Notes on maximum shift of a host atom and outward shift of the neighbours of point defects in crystals that contain germanium

The table below lists the maximum shift of a host atom and outward shift of the neighbours of 14 point defects in crystals that contain germanium, which I calculated with MACE-MPA-0 in MACE.

| crystal | crystal structure | defect | max. shift of a host atom (Å) | mean outward shift of neighbours (Å) |
|---|---|---|---|---|
| Si3Ge2 | C2/m | Si vacancy (site 2 of 3), cell of 29 atoms | 1.975 | -0.529 |
| La2MgGeO6 | Pmm2 | O vacancy (site 1 of 5), cell of 29 atoms | 0.495 | -0.450 |
| SiGe3 | Cm | Ge vacancy (site 8 of 9), cell of 35 atoms | 0.494 | -0.347 |
| SiGe | Cm | Ge vacancy (site 5 of 6), cell of 35 atoms | 0.290 | -0.273 |
| Si7Ge | R3m | Si vacancy (site 4 of 7), cell of 31 atoms | 0.342 | -0.229 |
| Si2GeN4 | Pm | N vacancy (site 4 of 8), cell of 27 atoms | 0.301 | -0.097 |
| Si5Ge5Sn2 | P3m1 | Si-on-Ge antisite (site 2 of 5), cell of 36 atoms | 0.058 | -0.046 |
| Ti4Si3Ge | Fmmm | Ge vacancy, cell of 31 atoms | 0.120 | -0.045 |
| Y2MgGe2 | P4/mbm | Mg vacancy, cell of 29 atoms | 0.050 | -0.026 |
| Ti4Co7Ge6 | Im-3m | Ti vacancy, cell of 33 atoms | 0.134 | -0.025 |
| WMoSi3Ge | P4mm | Si-on-W antisite, cell of 24 atoms | 0.051 | 0.031 |
| Si2Ge5 | C2/m | Ge-on-Si antisite (next to 4 Ge), cell of 28 atoms | 0.056 | 0.051 |
| Si7Ge3Sn2 | P3m1 | Ge-on-Si antisite (site 7 of 7), cell of 36 atoms | 0.088 | 0.057 |
| Li2CdGe | Heusler | Cd-on-Li antisite, cell of 32 atoms | 0.149 | 0.120 |

- On the whole, the maximum shift of a host atom is smaller where the outward shift of the neighbours is larger.
- An exception is the Cd-on-Li antisite in Li2CdGe: its outward shift of the neighbours is larger than that of the Mg vacancy in Y2MgGe2 (0.120 Å against -0.026 Å), yet its maximum shift of a host atom is larger (0.149 Å against 0.050 Å).
- I get the largest maximum shift of a host atom for the Si vacancy in Si3Ge2, at 1.975 Å, and the smallest maximum shift of a host atom for the Mg vacancy in Y2MgGe2, at 0.050 Å.